### Crystals of three elements, densities of states near the Fermi level from calculation

Calculations with PBE in SIESTA give the densities of states near the Fermi level of the 8 crystals of three elements shown in the table. Before these calculations, the structures were relaxed with PBEsol. The column for mean atomic mass reflects the formula alone, not the calculations.

\begin{tabular}{lrrr}
\hline
crystal & structure & DOS within 0.2 eV of the Fermi level (states/eV per atom) & mean atomic mass (u) \\
\hline
Si6SnC3 & Cm & 0.211 & 32.3 \\
ZnCuO2 & P3m1 & 0.702 & 40.2 \\
ScZrCo4 & F-43m & 1.055 & 62.0 \\
Zr2HfN3 & P-3m1 & 0.296 & 67.2 \\
Ni3RuGe4 & Pm & 0.290 & 71.0 \\
SrCd2Si2 & P-3m1 & 0.617 & 73.7 \\
Ta4NbC5 & P-6m2 & 0.785 & 87.7 \\
Hg2AsI & R3m & 0.053 & 150.8 \\
\hline
\end{tabular}

Across the table, density of states near the Fermi level does not follow mean atomic mass in any evident way. The highest density of states near the Fermi level, 1.055 states/eV per atom, belongs to ScZrCo4, the lowest, 0.053 states/eV per atom, to Hg2AsI.